Calculated formation energy, volume per atom and density for crystals that contain chromium

The table lists formation energy, volume per atom and density for 12 crystals that contain chromium. All values were calculated with PET-OMat-S in UPET.

| crystal | structure | formation energy (eV/atom) | volume per atom (Å³) | density (g/cm³) |
|---|---|---|---|---|
| CrCo10W | Cm | 0.05 | 11.151 | 10.24 |
| Ta2NbCr3C6 | Pmmm | -0.15 | 10.301 | 9.17 |
| LaLuCrGa6 | F-43m | -0.42 | 19.281 | 7.50 |
| NbCrN2 | Pmm2 | -0.75 | 9.622 | 7.46 |
| Cr4C3N | Pm-3m | -0.01 | 8.538 | 6.27 |
| Mn2Cr | Fmmm | 0.05 | 11.157 | 8.03 |
| K3NaCrCl6 | R-3m | -1.77 | 30.068 | 2.03 |
| Cr4GaS8 | F-43m | -0.70 | 18.669 | 3.65 |
| HfNbCrN3 | I4mm | -1.06 | 10.715 | 9.44 |
| VCrCd2Pt2 | R3m | 0.18 | 19.091 | 10.41 |
| Cr4GaTlC2 | P-6m2 | 0.01 | 12.301 | 8.54 |
| Ti4Cr2CN | P-3m1 | -0.52 | 12.757 | 5.23 |

Is density related to volume per atom in this table? Not in any clear way. Density is the mean atomic mass divided by the volume per atom. With mass in u and volume in Å³, multiply by 1.6605 to get g/cm³. The largest volume per atom in the table belongs to K3NaCrCl6. The smallest belongs to Cr4C3N. For the 4 crystals that contain nitrogen, the mean volume per atom comes to 10.408 Å³. For all other crystals, it comes to 16.502 Å³.